## Maximum zone-centre phonon frequency without LO shift and Young's modulus of crystals that contain sodium

For 10 crystals that contain sodium, we calculate the maximum zone-centre phonon frequency without LO shift and Young's modulus with PET-OMAD-S, running the calculations in UPET, and collect the results in the table below.

```
crystal,structure,"max. phonon at Γ, no LO shift (cm⁻¹)",Young's modulus (GPa)
Na2Li4HgPb,P4/mmm,301.42,26
Na6CdI8,Fm-3m,169.49,22
NaHgP,P6_3mc,236.71,42
Na3PSe4,I-43m,395.85,20
NaLaZn2Ag2,Cm,172.66,44
NaPt2S3,R-3m,348.69,43
Na2HfMoO6,R3,888.63,160
NaH,rock salt,480.81,43
KNa2,P6_3/mmc,138.27,5
NaHF2,I4/mcm,1659.52,49
```

No crystal here has a maximum zone-centre phonon frequency without LO shift above that of NaHF2, 1659.52 cm⁻¹, and none falls below that of KNa2, 138.27 cm⁻¹. Where the maximum zone-centre phonon frequency without LO shift is higher, the Young's modulus tends to be higher too. The trend does not hold for Na3PSe4 and NaLaZn2Ag2. The maximum zone-centre phonon frequency without LO shift of Na3PSe4 (395.85 cm⁻¹) exceeds that of NaLaZn2Ag2 (172.66 cm⁻¹), while the Young's modulus of Na3PSe4 (20 GPa) is lower than the 44 GPa of NaLaZn2Ag2.